What follows is a table of 8 crystals that contain lutetium with their refractive index at 193 nm and formation energy, each value calculated with PBEsol in VASP 6.6.1.

| crystal | refractive index at 193 nm | formation energy (eV/atom) |
|---|---|---|
| LaLuO3 (Pnma) | 2.81 | −3.5804 |
| LaLu4Y3O12 (Pm) | 2.80 | −3.5833 |
| LaLu2YO6 (Pmn2_1) | 2.77 | −3.5823 |
| LuYO3 (Pnma) | 2.71 | −3.5917 |
| LaLuAl2O6 (P-3m1) | 2.55 | −3.2277 |
| Lu2NbVO8 (C2) | 2.35 | −3.1379 |
| LuScC3N6 (Cm) | 2.16 | −0.7881 |
| Lu3AlN (Pm-3m) | 1.43 | −1.0558 |

The formation energy tends to move opposite to the refractive index at 193 nm, in the sense that crystals whose refractive index at 193 nm is higher mostly have a lower formation energy. LaLuO3 and LuYO3 go against the trend. With a refractive index at 193 nm of 2.81, LaLuO3 lies above LuYO3 at 2.71, while its formation energy is higher, at −3.5804 eV/atom against −3.5917 eV/atom. The refractive index at 193 nm ranges from 1.43 for Lu3AlN up to 2.81 for LaLuO3. Among the crystals that contain lanthanum, of which there are 4, the mean refractive index at 193 nm comes to 2.73. The other crystals have a mean of 2.16.